We have now calculated the minimum direct gaps for 7 crystals of space group P6_3mc that contain oxygen, using PBEsol in SIESTA, and the results are collected in the table. We did not calculate the mean atomic mass. It is simply worked out from the formula.

```json
[
  {"crystal": "Mg2Ni3O8", "minimum direct gap (eV)": 0.35, "mean atomic mass (u)": 27.1},
  {"crystal": "AlGaCO", "minimum direct gap (eV)": 0.68, "mean atomic mass (u)": 31.2},
  {"crystal": "Mg2Pd3O8", "minimum direct gap (eV)": 0.74, "mean atomic mass (u)": 38.1},
  {"crystal": "GeSnO4", "minimum direct gap (eV)": 1.39, "mean atomic mass (u)": 42.6},
  {"crystal": "Zn2Sn3O8", "minimum direct gap (eV)": 1.39, "mean atomic mass (u)": 47.3},
  {"crystal": "BaNiO3", "minimum direct gap (eV)": 1.11, "mean atomic mass (u)": 48.8},
  {"crystal": "Mg2Pt3O8", "minimum direct gap (eV)": 1.05, "mean atomic mass (u)": 58.6}
]
```

On the whole, the mean atomic mass follows the minimum direct gap upward, although some crystals may not fit the trend. The trend does not hold for GeSnO4 compared with Mg2Pt3O8. With 1.39 eV against 1.05 eV, GeSnO4 has the larger minimum direct gap, but its mean atomic mass of 42.6 u is lower than that of Mg2Pt3O8, which is 58.6 u.

Splitting the table, we find a mean minimum direct gap of 0.71 eV for the 3 crystals that contain magnesium and 1.14 eV for the others. The minimum direct gap grows steadily along Mg2Ni3O8 0.35 eV, Mg2Pd3O8 0.74 eV, Mg2Pt3O8 1.05 eV, where only one element moves down its group.